**Calculated minimum direct gaps of crystals of space group C2**

For 14 crystals of space group C2, we calculated the minimum direct gaps using LAK as implemented in VASP 6.6.1, and the results are collected here. The crystal structures were relaxed beforehand with PBE. The mean atomic mass comes from the formula alone and needs no calculation. Whether each of these crystals can actually be made is not settled by such calculations, and some are known only on paper.

```
crystal	mean atomic mass (u)	minimum direct gap (eV)
Pb6Te3Se2S	151.33	1.086
B3BiO6	33.74	4.748
Ti3Se2O4	40.62	1.794
Zr3Hf3Ti2O16	48.37	4.008
Si3Pb2C5	55.87	2.516
MgHfSi2O7	33.72	5.529
Si2GeO6	24.98	5.256
Al3B5N8	15.44	3.716
LuInSi2O7	41.63	4.065
SiGe3S8	41.87	2.625
NaGaP2S7	34.46	2.627
LaB3O6	26.73	5.506
ScB3O6	17.34	5.194
SiGeO4	27.45	5.297
```

The mean atomic mass and the minimum direct gap broadly move in opposite directions: where the mean atomic mass is higher, the minimum direct gap is mostly smaller. An exception appears for MgHfSi2O7 and Al3B5N8, where MgHfSi2O7 has the higher mean atomic mass (33.72 u against 15.44 u) but a larger minimum direct gap (5.529 eV against 3.716 eV). Another counterexample comes from Zr3Hf3Ti2O16 and Ti3Se2O4. Although Zr3Hf3Ti2O16 shows the higher mean atomic mass of the two, at 48.37 u against 40.62 u, its minimum direct gap is larger, with 4.008 eV for Zr3Hf3Ti2O16 and 1.794 eV for Ti3Se2O4. The 3 crystals that contain sulfur have a mean minimum direct gap of 2.113 eV, compared with 4.330 eV for the rest. MgHfSi2O7 shows the largest minimum direct gap in the table, at 5.529 eV, while Pb6Te3Se2S shows the smallest, at 1.086 eV.